**Computed minimum direct gaps for crystals of space group P-3m1**

The table lists the minimum direct gaps of 12 crystals of space group P-3m1, which we calculate with LDA in FLEUR. The calculations start from structures relaxed with PBE+D3(BJ). Unlike the other columns, the mean atomic mass comes directly from the formula rather than from the calculations.

| crystal | mean atomic mass (u) | minimum direct gap (eV) |
|---|---|---|
| Al2GaN3 | 28 | 2.40 |
| Al2InN3 | 35 | 1.71 |
| ZrSn4S10 | 59 | 1.29 |
| PbBi4Te7 | 161 | 0.28 |
| YAl2N3 | 31 | 1.40 |
| ZrHfS4 | 66 | 1.30 |
| MoTeSe | 101 | 1.28 |
| ScAl2N3 | 23 | 2.41 |
| HC | 7 | 3.49 |
| WTeS | 114 | 1.48 |
| Pt2SnS6 | 78 | 1.00 |
| CdI2 | 122 | 2.11 |

Of all crystals listed, HC shows the largest minimum direct gap, at 3.49 eV, while PbBi4Te7 shows the smallest, at 0.28 eV. In most cases, the crystal with the higher mean atomic mass has the smaller minimum direct gap. The tendency does not hold for CdI2 and ZrSn4S10. With a mean atomic mass of 122 u, CdI2 exceeds ZrSn4S10 (59 u) in this respect, but its minimum direct gap of 2.11 eV is larger than that of ZrSn4S10, which is 1.29 eV. Averaged over the 3 crystals that contain tellurium, the minimum direct gap is 1.01 eV, compared with 1.90 eV for the rest.